The following table contains the maximum atomic spin moment and maximum shift of a host atom of 10 point defects in crystals that contain oxygen. All values are calculated, using PBEsol in the unnamed code.

| crystal | crystal structure | defect | max. spin moment of an atom (μB) | max. shift of a host atom (Å) |
|---|---|---|---|---|
| PdN2O6 | – | N vacancy, sheet, cell of 35 atoms | 0.3 | 1.23 |
| EuO | rock salt | O vacancy, cell of 31 atoms | 6.5 | 0.07 |
| NbVO4 | I4_1md | V-on-Nb antisite, cell of 36 atoms | 1.3 | 0.14 |
| ScInCdO4 | R3m | Cd vacancy, cell of 48 atoms | 0.3 | 0.10 |
| Sr2LaRuO6 | R-3 | Sr vacancy, cell of 29 atoms | 1.3 | 0.25 |
| CaCO3 | R-3c | Ca vacancy, cell of 39 atoms | 0.1 | 0.18 |
| Zn3TeO6 | R3 | Te vacancy, cell of 39 atoms | 0.5 | 0.44 |
| LuYSi2O7 | C2 | Si vacancy, cell of 32 atoms | 0.9 | 0.64 |
| LiAlO2 | R-3m | Al vacancy, cell of 63 atoms | 0.3 | 0.13 |
| ScFeBi2O6 | R3 | O interstitial, cell of 31 atoms | 3.7 | 0.70 |

Of the crystals in the table, the N vacancy in PdN2O6 has the largest maximum shift of a host atom (1.23 Å) and the O vacancy in EuO the smallest (0.07 Å). For these crystals, knowing the maximum shift of a host atom gives little indication of the maximum atomic spin moment.